Here we list 8 crystals that contain barium together with their minimum direct gap and effective electron mass. The values are results of r2SCAN calculations that we run in GPAW. The mean atomic mass is not a calculated result. It follows from the formula.

```
crystal     structure  minimum direct gap (eV)  mean atomic mass (u)  electron mass (mₑ)
BaSr2Hf3O9      P-3m1                      4.5                  66.1                0.48
BaTi2SnO6        Amm2                      2.2                  44.8                0.96
BaSrTi2O6        Amm2                      2.7                  41.7                0.70
BaTiS3           P3m1                      1.0                  56.3                1.02
BaCaZrTiO6      F-43m                      2.9                  41.2                0.64
BaMgSe2O7        Ama2                      1.0                  39.2                0.80
BaSrZrHfO6     P4/mmm                      4.2                  59.1                0.54
BaScGeF        P4/nmm                      0.9                  68.5                2.37
```

- BaSr2Hf3O9 shows the largest minimum direct gap in the table, at 4.5 eV, while BaScGeF has the smallest, at 0.9 eV.
- In most cases, a larger minimum direct gap goes together with a smaller effective electron mass.
- The tendency does not hold for BaTi2SnO6 and BaMgSe2O7. With 2.2 eV against 1.0 eV, BaTi2SnO6 has the larger minimum direct gap, yet its effective electron mass (0.96 mₑ) is larger than that of BaMgSe2O7 (0.80 mₑ).
- On average, the minimum direct gap comes to 3.8 eV for the 3 crystals that contain strontium and to 1.6 eV for the rest.

Calculations of this kind do not show whether all of these crystals can be made, and some of them exist only on paper.